**Calculated mean nearest-neighbour distance, density and formation energy of crystals of space group Pmn2_1**

For 12 crystals of space group Pmn2_1, the table lists mean nearest-neighbour distance, density and formation energy. These are calculated values, obtained with PET-OMat-S in UPET. The mean atomic masses come straight from the chemical formulae rather than from the calculations.

```
crystal     mean nearest-neighbour distance (Å)  density (g/cm³)  mean atomic mass (u)  formation energy (eV/atom)
ZrTaIr2Si2                                2.531             12.7                118.80                       -0.96
Zr2SiPb                                   2.752              8.0                104.43                       -0.39
Ti2NiPtSi2                                2.447              7.9                 67.61                       -0.91
CoCuGe2                                   2.380              7.9                 66.93                       -0.05
CoPdSiGe                                  2.382              7.8                 66.52                       -0.37
Ga2CoCu                                   2.507              8.3                 65.48                       -0.12
CuAgAs2S2                                 2.325              4.9                 64.23                       -0.12
CoAgSi2                                   2.353              6.1                 55.74                        0.02
Fe4Co2SiGe                                2.427              8.1                 55.25                       -0.27
Cu3PS4                                    2.170              4.2                 43.73                       -0.28
GaAlN2                                    1.914              4.6                 31.18                       -0.99
SrCaH4                                    2.359              2.7                 21.96                       -0.56
```

Zr2SiPb has the largest mean nearest-neighbour distance in the table, at 2.752 Å, and GaAlN2 the smallest, at 1.914 Å. On the whole, crystals with a larger mean nearest-neighbour distance also have a higher density, though not without exceptions. Zr2SiPb has a larger mean nearest-neighbour distance than Ga2CoCu (2.752 Å against 2.507 Å), but its density, 8.0 g/cm³, is lower than that of Ga2CoCu, 8.3 g/cm³. The mean nearest-neighbour distance hardly differs between CoCuGe2 (2.380 Å) and SrCaH4 (2.359 Å), whereas the density does: 7.9 g/cm³ for CoCuGe2, 2.7 g/cm³ for SrCaH4.